Table of substitution energy and maximum gap near the Fermi level for sulfur-doped crystals

Below are the substitution energy and maximum gap near the Fermi level of 10 sulfur-doped crystals. None of these numbers are measured. They come from r2SCAN+D3(BJ)-ATM calculations done in the unnamed code.

| crystal | crystal structure | defect | substitution energy (eV) | max. gap near the Fermi level (eV) |
|---|---|---|---|---|
| Ba2MgP2 | Ibam | S-doped, cell of 30 atoms | −1.09 | 0.952 |
| ZnCu2SiTe4 | I-42m | S-doped, cell of 32 atoms | −0.64 | 0.514 |
| Bi2Se3 | R-3m | S-doped, cell of 35 atoms | −0.10 | 0.670 |
| Sb2TeSe2 | R3m | S-doped, cell of 35 atoms | −0.05 | 0.562 |
| AlAgO2 | Pna2_1 | S-doped, cell of 32 atoms | 2.65 | 0.946 |
| Ba2LaTaO6 | R-3 | S-doped, cell of 30 atoms | 2.66 | 3.279 |
| Sr3V2O8 | R-3m | S-doped, cell of 52 atoms | 3.11 | 3.425 |
| Ta2O5 | Cmmm | S-doped, cell of 42 atoms | 3.98 | 2.096 |
| KNbO3 | P4mm | S-doped, cell of 40 atoms | 4.17 | 1.321 |
| ZrSiO4 | I4_1/a | S-doped, cell of 24 atoms | 5.53 | 3.353 |

- Looking at the maximum gap near the Fermi level, the range runs from 0.514 eV for S-doped ZnCu2SiTe4 up to 3.425 eV for S-doped Sr3V2O8.
- On the whole, the substitution energy rises along with the maximum gap near the Fermi level: where the maximum gap near the Fermi level is larger, the substitution energy is usually higher too.
- S-doped Ba2MgP2 and S-doped Sb2TeSe2 are a case where the trend breaks. Although S-doped Ba2MgP2 has the larger maximum gap near the Fermi level, at 0.952 eV versus 0.562 eV, its substitution energy is lower, at −1.09 eV versus −0.05 eV.

For clarity, these are neutral defects, and the energies assume atoms are exchanged with the pure elements.